# Calculated Fermi velocity and density of states near the Fermi level of crystals of two elements

Calculations with r2SCAN in VASP gave the Fermi velocity and density of states near the Fermi level of the 10 crystals of two elements in this table. The structures had been relaxed beforehand with a different method, PBE.

\begin{tabular}{lrr}
\hline
crystal & mean Fermi velocity (×10⁵ m/s) & DOS within 0.2 eV of the Fermi level (states/eV per atom) \\
\hline
MgB2 (P6/mmm) & 8.731 & 0.219 \\
Co3Rh (Cu3Au type) & 4.112 & 0.777 \\
TaW2 (I4/mmm) & 7.321 & 0.410 \\
TiTa (CsCl type) & 3.768 & 1.970 \\
CoCu (P4/nmm) & 5.039 & 0.562 \\
CdSb (Pmmm) & 12.094 & 0.498 \\
AlAg (C2/m) & 9.613 & 0.351 \\
PdBi2 (I4/mmm) & 8.787 & 0.408 \\
TiS (NiAs type) & 2.739 & 0.584 \\
TiMo (Cmmm) & 4.497 & 1.159 \\
\hline
\end{tabular}

As a tendency, the density of states near the Fermi level is lower where the Fermi velocity is higher. The tendency does not hold for CdSb against MgB2. With a Fermi velocity of 12.094 ×10⁵ m/s against 8.731 ×10⁵ m/s, CdSb still has a density of states near the Fermi level of 0.498 states/eV per atom, which is higher than the 0.219 states/eV per atom of MgB2. For the 3 crystals that contain titanium, the mean density of states near the Fermi level is 1.238 states/eV per atom. For the rest it is 0.461 states/eV per atom.